# Crystals that contain strontium: density, volume per atom and maximum zone-centre phonon frequency without LO shift

For 9 crystals that contain strontium, the density, volume per atom and maximum zone-centre phonon frequency without LO shift were calculated with SevenNet-l3i5 using SevenNet, and the results are given below.

```
crystal	structure	density (g/cm³)	volume per atom (Å³)	max. phonon at Γ, no LO shift (cm⁻¹)
SrZrTi2O6	P4/mmm	5.24	11.74	779.90
SrTi2SnO6	Amm2	5.18	12.77	662.33
Sr2Ni2O5	P4/mmm	5.37	12.79	580.08
SrCeCuO4	I4mm	6.30	13.37	632.37
Sr2HfTiO6	Pmm2	6.16	13.40	740.99
Sr2ZrRuO6	I4/m	5.72	13.46	770.39
SrHfP2	R-3m	5.94	22.95	303.51
SrAl2In2	Imm2	4.77	25.85	272.70
SrMg4Ti	P-6m2	2.41	26.71	319.75
```

At 779.90 cm⁻¹, the maximum zone-centre phonon frequency without LO shift of SrZrTi2O6 is the highest in the table. The lowest is that of SrAl2In2, at 272.70 cm⁻¹. Where the volume per atom is larger, the maximum zone-centre phonon frequency without LO shift is mostly lower. Compare Sr2ZrRuO6 and Sr2Ni2O5: the volume per atom is 13.46 Å³ for Sr2ZrRuO6 and 12.79 Å³ for Sr2Ni2O5, while the maximum zone-centre phonon frequency without LO shift is 770.39 cm⁻¹ and 580.08 cm⁻¹. So the crystal with the larger volume per atom here has the higher maximum zone-centre phonon frequency without LO shift.